Here you will find calculated values of the ionisation energy and band gap for 8 films that contain cadmium. The calculations were done with PBE+D3 in GPAW. All crystal structures in this set come from an earlier relaxation with PBE.

| crystal | crystal structure | film | ionisation energy (eV) | band gap (eV) |
|---|---|---|---|---|
| CaCdF4(100) | Pmmn | 7.8 Å | 7.1 | 3.8 |
| ZnCdTe2(11-20) | P3m1 | 4.5 Å | 5.5 | 2.6 |
| Cd2TeSe(11-20) | P3m1 | 4.5 Å | 5.7 | 2.1 |
| CdTe(10-10) | wurtzite | 4.0 Å | 5.3 | 1.9 |
| MgZnCdTe3(11-20) | P3m1 | 9.1 Å | 5.5 | 1.8 |
| CdS(10-10) | wurtzite | 14.5 Å | 6.0 | 1.3 |
| CdHgTeSe(11-20) | P3m1 | 11.4 Å | 5.3 | 0.9 |
| CdSnO3(100) | C2/m | 17.4 Å | 6.8 | 0.8 |

Averaged over the 5 crystals that contain tellurium, the ionisation energy is 5.5 eV. For the remaining crystals the mean is 6.6 eV. There is no clear connection between the band gap and the ionisation energy among these crystals.